**Results for point defects in crystals that contain zirconium: defect formation energy and density of states near the Fermi level**

For 9 point defects in crystals that contain zirconium we compute the defect formation energy and density of states near the Fermi level with PBE in CP2K. The table gives the values.

```json
[
  {"crystal": "ZrSiC2", "crystal structure": "Pmc2_1", "defect": "Si vacancy, cell of 31 atoms", "defect formation energy (eV)": 3.799, "DOS within 0.4 eV of the Fermi level (states/eV per atom)": 0.13},
  {"crystal": "ZrMoSi", "crystal structure": "Fmmm", "defect": "Mo vacancy, cell of 23 atoms", "defect formation energy (eV)": 3.029, "DOS within 0.4 eV of the Fermi level (states/eV per atom)": 0.67},
  {"crystal": "ZrSi2", "crystal structure": "Fddd", "defect": "Zr vacancy, cell of 35 atoms", "defect formation energy (eV)": 2.890, "DOS within 0.4 eV of the Fermi level (states/eV per atom)": 0.41},
  {"crystal": "ZrTiNbN3", "crystal structure": "I4mm", "defect": "N vacancy (next to 1 Nb, 4 Ti and 1 Zr), −1% biaxial strain in the (001) plane, cell of 29 atoms", "defect formation energy (eV)": 2.424, "DOS within 0.4 eV of the Fermi level (states/eV per atom)": 0.39},
  {"crystal": "ZrOs2", "crystal structure": "P6_3/mmc", "defect": "Zr-on-Os antisite (6-fold site), cell of 36 atoms", "defect formation energy (eV)": 1.938, "DOS within 0.4 eV of the Fermi level (states/eV per atom)": 0.95},
  {"crystal": "ZrFe2PbO6", "crystal structure": "R3", "defect": "Pb-on-Fe antisite (site 2 of 2), cell of 30 atoms", "defect formation energy (eV)": 0.971, "DOS within 0.4 eV of the Fermi level (states/eV per atom)": 0.27},
  {"crystal": "Zr3O", "crystal structure": "R-3c", "defect": "Zr vacancy, cell of 31 atoms", "defect formation energy (eV)": 0.905, "DOS within 0.4 eV of the Fermi level (states/eV per atom)": 0.71},
  {"crystal": "ZrRu", "crystal structure": "CsCl type", "defect": "Ru vacancy, cell of 31 atoms", "defect formation energy (eV)": 0.560, "DOS within 0.4 eV of the Fermi level (states/eV per atom)": 0.42},
  {"crystal": "ZrTi5N6", "crystal structure": "C2/m", "defect": "Zr-on-Ti antisite (site 1 of 3), cell of 24 atoms", "defect formation energy (eV)": 0.312, "DOS within 0.4 eV of the Fermi level (states/eV per atom)": 0.40}
]
```

For these crystals, knowing the density of states near the Fermi level tells us little about the defect formation energy. Among the crystals, the Zr-on-Os antisite in ZrOs2 reaches the highest density of states near the Fermi level with 0.95 states/eV per atom, while the Si vacancy in ZrSiC2 shows the lowest density of states near the Fermi level with 0.13 states/eV per atom.